## Results for crystals that contain molybdenum: density and mean nearest-neighbour distance

The following table holds calculated density and mean nearest-neighbour distance for 16 crystals that contain molybdenum. The calculations used rev-vdW-DF2 and were run in VASP 6.6.1. Mean atomic masses are given by the formula of each crystal and are not calculated results.

| crystal | density (g/cm³) | mean nearest-neighbour distance (Å) | mean atomic mass (u) |
|---|---|---|---|
| ZrMoTe4 (P-6m2) | 7.012 | 2.82 | 116 |
| MoSbI (P-6m2) | 7.886 | 2.79 | 115 |
| Zr3MoTe4Se4 (P3m1) | 6.287 | 2.76 | 100 |
| ReMoTe4 (C2/m) | 8.622 | 2.70 | 132 |
| TiMo4Te6Se4 (P3m1) | 7.149 | 2.66 | 101 |
| Mo2Te3S (Imm2) | 7.078 | 2.62 | 101 |
| W3MoTe6S2 (Pm) | 8.415 | 2.60 | 123 |
| W2Mo2Te3Se5 (P3m1) | 8.305 | 2.60 | 111 |
| Zr2WMoSe8 (Pmm2) | 6.713 | 2.59 | 91 |
| TaMoSe3S (P3m1) | 7.339 | 2.53 | 91 |
| Mo4TeSe5S2 (P3m1) | 6.599 | 2.53 | 81 |
| ReMo3Te3S5 (P3m1) | 7.025 | 2.52 | 85 |
| TiTa2MoS8 (Pmm2) | 5.579 | 2.44 | 64 |
| Nb2WMoS8 (Pmm2) | 5.382 | 2.43 | 60 |
| VWMo2S8 (Imm2) | 5.365 | 2.39 | 57 |
| MoO2 (I4_1/amd) | 5.474 | 2.01 | 43 |

Crystals with a higher density tend to have a higher mean atomic mass as well, though not without exception. TaMoSe3S and ZrMoTe4 depart from this pattern. The density is higher for TaMoSe3S (7.339 g/cm³) than for ZrMoTe4 (7.012 g/cm³), yet the mean atomic mass of TaMoSe3S, at 91 u, is lower than the 116 u found for ZrMoTe4. That ZrMoTe4 is less dense than TaMoSe3S although its atoms are heavier is explained by the space they occupy. Each atom of ZrMoTe4 takes 27.532 Å³, each atom of TaMoSe3S only 20.585 Å³. Likewise, ReMo3Te3S5 has the higher density when compared with Zr3MoTe4Se4 (7.025 g/cm³ against 6.287 g/cm³), but the mean atomic mass of ReMo3Te3S5, 85 u, is lower than that of Zr3MoTe4Se4, 100 u. The lower density of Zr3MoTe4Se4 despite its heavier atoms follows from its volume per atom, 26.321 Å³, compared with 20.035 Å³ for ReMo3Te3S5.